We report the energy above the bulk and mean nearest-neighbour distance of 10 sheets that contain selenium. Every value results from a calculation with PBE+D3(BJ) in VASP 6.6.1.

```json
[
  {"crystal": "PtSe2", "form": "4 layers", "energy above the bulk (J/m²)": 0.722, "mean nearest-neighbour distance (Å)": 2.52},
  {"crystal": "NbW3Se3S5", "form": "single layer", "energy above the bulk (J/m²)": 0.615, "mean nearest-neighbour distance (Å)": 2.45},
  {"crystal": "Sb2As2Te3Se3", "form": "2 layers", "energy above the bulk (J/m²)": 0.612, "mean nearest-neighbour distance (Å)": 2.66},
  {"crystal": "WMoSeS3", "form": "3 layers", "energy above the bulk (J/m²)": 0.592, "mean nearest-neighbour distance (Å)": 2.42},
  {"crystal": "ScBiTeSe2", "form": "3 layers", "energy above the bulk (J/m²)": 0.564, "mean nearest-neighbour distance (Å)": 2.83},
  {"crystal": "Sb4Te3Se2S", "form": "2 layers", "energy above the bulk (J/m²)": 0.454, "mean nearest-neighbour distance (Å)": 2.89},
  {"crystal": "Hf2TeSe3", "form": "single layer", "energy above the bulk (J/m²)": 0.430, "mean nearest-neighbour distance (Å)": 2.71},
  {"crystal": "HfSnSe4", "form": "2 layers", "energy above the bulk (J/m²)": 0.402, "mean nearest-neighbour distance (Å)": 2.69},
  {"crystal": "ZrSnTe2Se2", "form": "single layer", "energy above the bulk (J/m²)": 0.369, "mean nearest-neighbour distance (Å)": 2.79},
  {"crystal": "TeSeO6", "form": "single layer", "energy above the bulk (J/m²)": 0.231, "mean nearest-neighbour distance (Å)": 1.86}
]
```

In this set, the mean nearest-neighbour distance does not follow the energy above the bulk in any evident way. Sb4Te3Se2S has the largest mean nearest-neighbour distance in the table (2.89 Å), and TeSeO6 has the smallest mean nearest-neighbour distance (1.86 Å).